**Calculated band gaps of crystals that contain oxygen**

For 8 crystals that contain oxygen I ran r2SCAN calculations in the unnamed code. The table shows the resulting band gaps. The mean atomic mass in the table is taken from the formula and is not a calculation result.

```json
[
  {"crystal": "SiO2 (Cmc2_1)", "band gap (eV)": 6.48, "mean atomic mass (u)": 20.0},
  {"crystal": "SrH2O2 (Pnma)", "band gap (eV)": 4.80, "mean atomic mass (u)": 24.3},
  {"crystal": "HfO2 (rutile)", "band gap (eV)": 4.53, "mean atomic mass (u)": 70.2},
  {"crystal": "HfO2 (I4/m)", "band gap (eV)": 4.35, "mean atomic mass (u)": 70.2},
  {"crystal": "TiO2 (baddeleyite)", "band gap (eV)": 2.70, "mean atomic mass (u)": 26.6},
  {"crystal": "NaNbO3 (P4/mbm)", "band gap (eV)": 2.12, "mean atomic mass (u)": 32.8},
  {"crystal": "CO (CsCl type)", "band gap (eV)": 0.00, "mean atomic mass (u)": 14.0},
  {"crystal": "VO2 (rutile)", "band gap (eV)": 0.00, "mean atomic mass (u)": 27.6}
]
```

As far as I can tell, the mean atomic mass doesn't follow the band gap here, in either direction.